Listed below are the maximum zone-centre phonon frequency without LO shift, minimum optical phonon frequency and density of 7 crystals of four elements. The numbers come from calculations with PET-OMAD-S as the method and UPET as the code. The column of mean atomic mass comes from the formula, not from the calculations.

```
crystal,"max. phonon at Γ, no LO shift (cm⁻¹)",min. optical phonon at Γ (cm⁻¹),density (g/cm³),mean atomic mass (u)
Sr6SeCN2 (P4/mmm),487.9,-159.5,4.366,64
SnBiSbS4 (I-4m2),220.2,-98.6,5.604,83
Mg2PbSe2S (Cmc2_1),341.4,34.9,4.410,74
ScTaIn2As2 (F222),305.8,54.5,8.886,101
Y2Sc3AlN6 (Cm),690.6,76.8,4.897,35
ZrHfW2Mo2 (Imm2),306.7,126.4,12.855,138
LiAgPtSn (F-43m),326.2,126.9,10.886,107
```

Crystals with a higher maximum zone-centre phonon frequency without LO shift tend to have a lower mean atomic mass. ZrHfW2Mo2 and SnBiSbS4 go against this tendency: ZrHfW2Mo2 has the higher maximum zone-centre phonon frequency without LO shift (306.7 cm⁻¹ against 220.2 cm⁻¹), yet its mean atomic mass is higher, 138 u against 83 u. Of all crystals in the table, Y2Sc3AlN6 has the highest maximum zone-centre phonon frequency without LO shift, at 690.6 cm⁻¹, and SnBiSbS4 the lowest, at 220.2 cm⁻¹.

A remark on reading the table: imaginary phonon frequencies are written as negative numbers. If one occurs, the structure cannot be stable in this form.